Calculations with TASK in GPAW gave the effective hole mass, effective electron mass and band gap of the 11 crystals of space group Imm2 listed here. The geometries had been relaxed with a different method, PBEsol, prior to these calculations. Whether each of these crystals can actually be made was not shown by the calculations. Some of them exist only on paper.

| crystal | hole mass (mₑ) | electron mass (mₑ) | band gap (eV) |
|---|---|---|---|
| CdHg2Te2S | 0.1 | 0.053 | 0.481 |
| BeHg2Te2S | 0.2 | 0.094 | 0.579 |
| MgHg2Te2S | 0.2 | 0.107 | 0.858 |
| Cd2HgSeS2 | 0.3 | 0.150 | 1.534 |
| ZnCd2SeS2 | 0.4 | 0.195 | 2.624 |
| BeCd2SeS2 | 0.4 | 0.239 | 3.101 |
| MgCd2SeS2 | 0.5 | 0.250 | 3.236 |
| B3Sb2As | 0.2 | 0.282 | 1.012 |
| SiGe2SnO8 | 1.3 | 0.306 | 3.324 |
| Si4GePb | 0.1 | 0.318 | 0.433 |
| BaSn2PbO6 | 2.5 | 0.388 | 2.623 |

The largest band gap was found for SiGe2SnO8, at 3.324 eV. The smallest band gap belonged to Si4GePb, at 0.433 eV. Crystals with a larger effective hole mass mostly had a larger band gap as well. One exception was BaSn2PbO6: its effective hole mass was larger than that of BeCd2SeS2 (2.5 mₑ against 0.4 mₑ), yet its band gap was smaller (2.623 eV against 3.101 eV). The mean band gap was 0.639 eV for the 3 crystals that contain tellurium, and 2.236 eV for the rest.